Calculated values of substitution energy, change in volume per atom and distance to the site's neighbours for 18 bismuth-doped crystals are collected in the table. The calculations used PET-OMat-S in UPET.

| crystal | crystal structure | defect | substitution energy (eV) | change in volume (%) | mean distance to neighbours (Å) |
|---|---|---|---|---|---|
| Si3Ge3N8 | R3 | Bi-doped, cell of 28 atoms | 5.81 | 6.1 | 2.213 |
| Si3GeO8 | Cmmm | Bi-doped, cell of 24 atoms | 7.17 | 23.6 | 2.319 |
| HfTiN2 | P4/mmm | Bi-doped, cell of 32 atoms | 8.13 | 3.1 | 2.339 |
| Hf2Ti5N7 | C2/m | Bi-doped, cell of 28 atoms | 7.89 | 4.7 | 2.373 |
| NbN | NiAs type | Bi-doped, cell of 36 atoms | 5.80 | 2.3 | 2.415 |
| Si2GeSnC2 | P3m1 | Bi-doped, cell of 24 atoms | 2.03 | 5.7 | 2.430 |
| SrCaF4 | P4/mmm | Bi-doped, cell of 24 atoms | 6.87 | 4.1 | 2.580 |
| Si5Ge7 | P3m1 | Bi-doped, cell of 36 atoms | 1.16 | 2.6 | 2.731 |
| Cd5Te4Se | R3m | Bi-doped, cell of 40 atoms | 1.68 | 0.6 | 2.853 |
| MgSe | rock salt | Bi-doped, cell of 54 atoms | 3.66 | 2.0 | 2.854 |
| GeSn2C | P3m1 | Bi-doped, cell of 36 atoms | 1.04 | 2.2 | 2.862 |
| In3SbP2 | P3m1 | Bi-doped, cell of 24 atoms | 0.43 | 0.8 | 2.874 |
| In2SbAs | P3m1 | Bi-doped, cell of 36 atoms | 0.36 | 0.5 | 2.904 |
| ScTaGe2Te2 | P4mm | Bi-doped, cell of 24 atoms | 1.15 | 2.9 | 2.935 |
| LaMg4Si3 | P4/mmm | Bi-doped, cell of 32 atoms | 0.62 | 3.1 | 2.943 |
| TiSi2 | Fddd | Bi-doped, cell of 36 atoms | 5.85 | 4.6 | 2.951 |
| RuTe2 | Pa-3 | Bi-doped, cell of 24 atoms | 2.24 | 6.8 | 3.032 |
| HgTe | zinc blende | Bi-doped, cell of 32 atoms | 0.46 | 1.7 | 3.064 |

As a rule, a higher substitution energy goes with a larger change in volume per atom in this table. Against the trend, the change in volume per atom of Bi-doped HfTiN2 (3.1 %) is smaller than that of Bi-doped RuTe2 (6.8 %), even though the substitution energy of Bi-doped HfTiN2 is higher, 8.13 eV against 2.24 eV. A mean substitution energy of 7.29 eV belongs to the 3 crystals that contain titanium. For the remaining crystals it is 2.70 eV. Here every defect is neutral, and atoms are taken from or added to the pure elements.